**Outward shift of the neighbours and maximum shift of a host atom in point defects in crystals that contain indium**

The table lists outward shift of the neighbours and maximum shift of a host atom for 11 point defects in crystals that contain indium. All values were calculated with GFN1-xTB in tblite.

```
crystal     crystal structure                                                                                         defect  mean outward shift of neighbours (Å)  max. shift of a host atom (Å)
In2AsP                    R3m                                     As-on-In antisite (next to 1 As and 3 P), cell of 32 atoms                                 -0.24                            0.8
AlGa4InP6                P3m1                                              In-on-Ga antisite (site 2 of 4), cell of 36 atoms                                  0.16                            0.2
AlIn2AsP2                P3m1                                      P-on-In antisite (next to 3 As and 1 P), cell of 24 atoms                                 -0.17                            0.2
GaInP2                    R3m  P vacancy (next to 1 Ga and 3 In), +1.5% biaxial strain in the (0001) plane, cell of 27 atoms                                 -0.25                            0.5
In4As3P                   R3m                                                     As vacancy (site 1 of 3), cell of 31 atoms                                 -0.54                            0.6
AlInP2                 Pmc2_1                                                                   Al vacancy, cell of 31 atoms                                  0.02                            0.1
GaIn5P6                  P3m1                                                     In vacancy (site 3 of 5), cell of 35 atoms                                 -0.10                            0.1
AlGa2InAs4                R3m                                                    As vacancy (next to 4 Ga), cell of 31 atoms                                 -0.37                            0.9
In4SbAsP2                Amm2                                            In vacancy (next to 2 As and 2 P), cell of 31 atoms                                 -0.21                            0.7
Al2Ga3InP6               P3m1                                              In-on-Ga antisite (site 2 of 3), cell of 36 atoms                                  0.16                            0.2
Ga2In2AsP3                R3m                                                             P-on-As antisite, cell of 32 atoms                                 -0.04                            0.1
```

Of the crystals listed, 6 contain arsenic. On average their outward shift of the neighbours is -0.26 Å, against 0.00 Å for the rest. Look at maximum shift of a host atom and outward shift of the neighbours side by side. A larger maximum shift of a host atom usually comes with a smaller outward shift of the neighbours. One exception is the In-on-Ga antisite in AlGa4InP6 compared with the In vacancy in GaIn5P6. The maximum shift of a host atom of the In-on-Ga antisite in AlGa4InP6 is larger (0.2 Å against 0.1 Å). Its outward shift of the neighbours, 0.16 Å, is still larger than the -0.10 Å of the In vacancy in GaIn5P6. Look also at the In-on-Ga antisite in Al2Ga3InP6 and the P-on-As antisite in Ga2In2AsP3. With 0.2 Å, the In-on-Ga antisite in Al2Ga3InP6 has the larger maximum shift of a host atom of the two, while the P-on-As antisite in Ga2In2AsP3 has 0.1 Å. In outward shift of the neighbours, though, the In-on-Ga antisite in Al2Ga3InP6 comes out larger, with 0.16 Å against -0.04 Å for the P-on-As antisite in Ga2In2AsP3.